We calculated the change in volume per atom and maximum gap near the Fermi level of 9 gallium-doped crystals that contain sulfur with r2SCAN+rVV10, using the unnamed plane-wave code, and the results are given below.

```
crystal     crystal structure                      defect  change in volume (%)  max. gap near the Fermi level (eV)
Pb3TeSeS                 P3m1  Ga-doped, cell of 24 atoms                  -1.7                                 0.3
Pb3Se2S                  Immm  Ga-doped, cell of 30 atoms                  -2.0                                 0.3
Ge3SnSe3S                  Pm  Ga-doped, cell of 32 atoms                   0.1                                 0.4
GeSnSeS                    Pm  Ga-doped, cell of 32 atoms                  -0.5                                 0.6
Cu2ZnSnS4              Pmn2_1  Ga-doped, cell of 32 atoms                  -1.7                                 0.7
PdGeS3                   C2/m  Ga-doped, cell of 30 atoms                  -1.2                                 1.2
InS                      Pnnm  Ga-doped, cell of 32 atoms                  -0.7                                 1.5
BeCd3Se2S2               Cmm2  Ga-doped, cell of 32 atoms                   2.9                                 1.5
MgCu2SiS4              Pmn2_1  Ga-doped, cell of 32 atoms                   1.1                                 2.2
```

For change in volume per atom, the extremes were Ga-doped BeCd3Se2S2 at 2.9 % and Ga-doped Pb3Se2S at -2.0 %. Where the change in volume per atom was larger, the maximum gap near the Fermi level was usually larger too. Ga-doped Ge3SnSe3S and Ga-doped PdGeS3 went against this. Ga-doped Ge3SnSe3S had the larger change in volume per atom, 0.1 % against -1.2 %, but its maximum gap near the Fermi level, 0.4 eV, was smaller than the 1.2 eV of Ga-doped PdGeS3.